All 11 crystals that contain sulfur in the table were run with PET-OMAD-S in UPET 0.3.1, and the columns give Poisson's ratio, Young's modulus and density.

| crystal | structure | Poisson's ratio | Young's modulus (GPa) | density (g/cm³) |
|---|---|---|---|---|
| Nb2SbPS2 | Cm | 0.26 | 122.2 | 5.98 |
| Sc3PbS4 | Pm-3m | 0.31 | 99.5 | 5.04 |
| Sr4Te3S | Pm-3m | 0.26 | 59.7 | 4.69 |
| SrLi2GeS4 | I-42m | 0.28 | 55.2 | 3.08 |
| Zn2Cd2TeSe2S | P2 | 0.34 | 53.1 | 5.45 |
| MgWS4 | P2/c | 0.37 | 51.9 | 4.65 |
| SrGeTeS6 | P-31c | 0.34 | 48.1 | 3.63 |
| La3Lu4ScS12 | Pm | 0.36 | 47.1 | 5.61 |
| Mg2CdHg3S6 | Cm | 0.37 | 43.5 | 5.46 |
| ZnHg3Te2S2 | Cm | 0.36 | 40.9 | 7.33 |
| SrBiAsS6 | P312 | 0.35 | 39.2 | 4.14 |

Crystals with a higher Poisson's ratio mostly have a lower Young's modulus, though not in every case. An exception shows up with MgWS4, whose Poisson's ratio of 0.37 is higher than that of SrBiAsS6 (0.35). Its Young's modulus, 51.9 GPa, is nonetheless higher than the 39.2 GPa of SrBiAsS6.